We calculate the minimum direct gaps of 14 crystals of three elements with GLLB-SC, using GPAW, and collect the results in the table below. A relaxation with r2SCAN provides the crystal structures used here. Only the mean atomic mass derives from the formula itself, not from the calculations.

| crystal | mean atomic mass (u) | minimum direct gap (eV) |
|---|---|---|
| PbBrCl (Cmmm) | 107.5 | 4.71 |
| Zn5SnTe6 (P3m1) | 100.9 | 1.54 |
| NaBF4 (Cmcm) | 18.3 | 14.83 |
| Si3SnO8 (C2/m) | 27.6 | 6.09 |
| ZrHfO4 (P-4m2) | 55.6 | 7.52 |
| Zn8Se3S5 (P3m1) | 57.5 | 2.60 |
| ZnCdTe2 (Cm) | 108.2 | 1.51 |
| Mg2TeSe (R-3m) | 63.8 | 2.67 |
| Al2GaAs3 (Imm2) | 58.1 | 2.57 |
| Ge2PbTe3 (Immm) | 122.5 | 0.95 |
| CsCdF3 (cubic perovskite) | 60.5 | 7.43 |
| BaSnO3 (cubic perovskite) | 60.8 | 3.22 |
| NaPO3 (R-3c) | 20.4 | 7.35 |
| Ge3Te2Se (P-3m1) | 92.0 | 0.63 |

The data show a broad trend in which the mean atomic mass is lower where the minimum direct gap is larger. Compared with Al2GaAs3, PbBrCl has a larger minimum direct gap (4.71 eV against 2.57 eV) but a higher mean atomic mass (107.5 u against 58.1 u), contrary to the trend.